## The maximum shift of a host atom and density of states near the Fermi level of platinum interstitials

The table below lists the maximum shift of a host atom and density of states near the Fermi level of 12 platinum interstitials. I calculated all values with PBEsol in VASP.

| crystal | crystal structure | defect | max. shift of a host atom (Å) | DOS within 0.4 eV of the Fermi level (states/eV per atom) |
|---|---|---|---|---|
| LaPt5 | P6/mmm | Pt interstitial, cell of 37 atoms | 0.468 | 0.66 |
| PdPtTe4 | P2/m | Pt interstitial, cell of 25 atoms | 2.477 | 0.45 |
| PtSnTe4 | P2/m | Pt interstitial, cell of 25 atoms | 0.548 | 0.42 |
| Al4CuPt | P4/mmm | Pt interstitial, cell of 25 atoms | 2.810 | 0.33 |
| CoPtSi4 | R-3m | Pt interstitial, cell of 25 atoms | 0.169 | 0.22 |
| Al2Pt | antifluorite | Pt interstitial, cell of 49 atoms | 0.092 | 0.35 |
| In7Pt3 | Im-3m | Pt interstitial, cell of 41 atoms | 0.100 | 0.28 |
| Pt2Si | I4/mmm | Pt interstitial, cell of 25 atoms | 0.237 | 0.26 |
| ZrPt4MoSi6 | Pm | Pt interstitial, cell of 25 atoms | 0.522 | 0.30 |
| PtTe | R-3m | Pt interstitial, cell of 29 atoms | 0.119 | 0.45 |
| PtTe2 | CdI2 type | Pt interstitial, cell of 28 atoms | 0.185 | 0.44 |
| Pt2Si3 | P6_3/mmc | Pt interstitial, cell of 31 atoms | 0.835 | 0.26 |

I find the highest density of states near the Fermi level for the Pt interstitial in LaPt5, 0.66 states/eV per atom, and the lowest for the Pt interstitial in CoPtSi4, 0.22 states/eV per atom. Knowing the maximum shift of a host atom of a crystal in this table tells me little about its density of states near the Fermi level. Averaged over the 4 crystals that contain silicon, the density of states near the Fermi level is 0.26 states/eV per atom, compared with 0.42 states/eV per atom for the remaining crystals.